Density and volume per atom in a set of crystals of space group P6_3/mmc that contain carbon

To get a feel for how such data can be read, we start from a table of 15 crystals of space group P6_3/mmc that contain carbon. Their density and volume per atom were calculated with PET-OMAD-S in UPET 0.3.1. The mean atomic mass is listed only for comparison, since it can be found from the formula without any calculation.

| crystal | density (g/cm³) | mean atomic mass (u) | volume per atom (Å³) |
|---|---|---|---|
| HfNb4C3 | 9.030 | 73.3 | 13.47 |
| Ti2InC | 6.303 | 55.6 | 14.66 |
| Ti3AlC2 | 4.333 | 32.4 | 12.43 |
| ScAl3C3 | 3.338 | 23.1 | 11.51 |
| YAl3C3 | 3.942 | 29.4 | 12.39 |
| V2AsC | 6.802 | 47.2 | 11.52 |
| InCN2 | 4.507 | 38.7 | 14.26 |
| Nb4AlC3 | 7.081 | 54.3 | 12.74 |
| HfW3C2 | 15.837 | 125.7 | 13.18 |
| Nb2GaC | 7.831 | 66.9 | 14.18 |
| TlCN2 | 6.152 | 61.1 | 16.49 |
| AlW3C2 | 13.697 | 100.4 | 12.17 |
| AlC | 2.844 | 19.5 | 11.38 |
| TiC | 4.157 | 29.9 | 11.96 |
| Zr2TlC | 9.178 | 99.7 | 18.04 |

Reading down the column, we find that the density is highest for HfW3C2, at 15.837 g/cm³, and lowest for AlC, at 2.844 g/cm³. As a rule of thumb for this table, a higher density mostly comes with a higher mean atomic mass, even if not every pair of crystals follows it. An exception can be found in V2AsC and TlCN2. With 6.802 g/cm³, V2AsC has a higher density than TlCN2 with 6.152 g/cm³, yet its mean atomic mass (47.2 u) is lower than the mean atomic mass of TlCN2 (61.1 u). Although the atoms of TlCN2 are heavier, it is the less dense of the two. This is because they take up more room, with a volume per atom of 16.49 Å³ against 11.52 Å³ for V2AsC, and density is the mean atomic mass divided by the volume per atom.